Crystals of the CsCl type: formation energy and lattice parameter a

The table below lists formation energy and lattice parameter a for 17 crystals of the CsCl type, all calculated with WC in GPAW.

```
crystal  formation energy (eV/atom)  a (Å)
PbSe                         -0.334  3.702
FePd                          0.105  3.012
CoPt                          0.122  2.981
HfCu                         -0.101  3.204
NbPt                         -0.279  3.217
TiRh                         -0.730  3.082
LiCl                         -1.623  3.227
VPt                          -0.199  3.090
TiCo                         -0.423  2.946
GeSe                          0.073  3.404
TiPt                         -0.772  3.146
PbTe                         -0.179  3.909
CoPb                          0.549  3.247
TaPt                         -0.287  3.219
SiSn                          0.404  3.461
AlCo                         -0.620  2.833
SnSe                         -0.234  3.605
```

Across these crystals, lattice parameters a and formation energies vary without evident connection. LiCl and TaPt have nearly the same lattice parameter a, 3.227 Å and 3.219 Å, but clearly different formation energies, -1.623 eV/atom and -0.287 eV/atom.